The following table gives calculated values of the density and minimum direct gap for 7 crystals of space group I4/mmm that contain chlorine. All calculations were carried out with PBEsol in GPAW 26.7.0.

\begin{tabular}{lrr}
\hline
crystal & density (g/cm³) & minimum direct gap (eV) \\
\hline
K2MgCl2F2 & 2.18 & 5.277 \\
Li3ICl2 & 3.02 & 4.787 \\
K2CdCl2F2 & 2.80 & 4.483 \\
Ba2MgI2Cl4 & 3.55 & 3.566 \\
Cs2BaSnBr2Cl4 & 3.47 & 3.060 \\
Cs2SnPbBr2Cl4 & 4.13 & 0.787 \\
Cs2GeSnBr2Cl4 & 3.91 & 0.249 \\
\hline
\end{tabular}

Crystals with a higher density tended to have a smaller minimum direct gap. An exception was found in Li3ICl2 and K2CdCl2F2. Although the density was higher for Li3ICl2 (3.02 g/cm³) than for K2CdCl2F2 (2.80 g/cm³), the minimum direct gap of Li3ICl2 was larger: 4.787 eV against 4.483 eV.